Calculated values of band gap and formation energy for 9 crystals of space group P-1 follow. Method: LDA. Program: GPAW.

```
crystal     band gap (eV)  formation energy (eV/atom)
Sc2TaNbO8            3.83                      −3.538
CsZnBP2O8            5.19                      −2.513
HfGeSn2O8            2.03                      −2.441
HfGe2SnO8            2.16                      −2.432
CsZnBAs2O8           3.63                      −1.887
BeGaAgS3             1.84                      −0.652
Pb2SeS               0.00                      −0.563
Al5Cu2               0.00                      −0.097
Si5Pb                0.00                       0.202
```

The 5 crystals that contain oxygen have a mean band gap of 3.37 eV, the others one of 0.46 eV. Crystals with a larger band gap mostly have a lower formation energy. CsZnBAs2O8 is an exception: its band gap is larger than that of HfGeSn2O8 (3.63 eV against 2.03 eV), yet its formation energy is higher (−1.887 eV/atom against −2.441 eV/atom).

With LDA, calculated band gaps are usually smaller than those measured.